Listed here are 11 single layers with their electron affinity, band gap and ionisation energy, calculated with HSE06+D3(BJ) in VASP. All structures were first relaxed with PBE.

| crystal | electron affinity (eV) | band gap (eV) | ionisation energy (eV) |
|---|---|---|---|
| GeSnO4 | 5.3 | 4.433 | 9.69 |
| CdSnCl6 | 4.7 | 4.308 | 8.98 |
| CdGeCl6 | 4.8 | 3.916 | 8.76 |
| CdSiCl6 | 3.4 | 5.184 | 8.58 |
| GeSnS4 | 5.3 | 1.833 | 7.17 |
| GaI3 | 4.6 | 2.304 | 6.87 |
| GaS | 3.5 | 3.291 | 6.82 |
| GeSnSe4 | 5.5 | 0.893 | 6.35 |
| Ga2TeSe | 3.6 | 2.168 | 5.74 |
| GaGeTe | 4.0 | 1.367 | 5.35 |
| In2Te3 | 4.0 | 1.372 | 5.35 |

The band gap tends to be larger in crystals whose ionisation energy is higher. The tendency does not hold for CdSnCl6 and CdSiCl6. Although the ionisation energy of CdSnCl6 is higher (8.98 eV against 8.58 eV), its band gap is smaller (4.308 eV against 5.184 eV). Averaged over the 3 crystals that contain tellurium, the ionisation energy is 5.48 eV. The other crystals average 7.90 eV.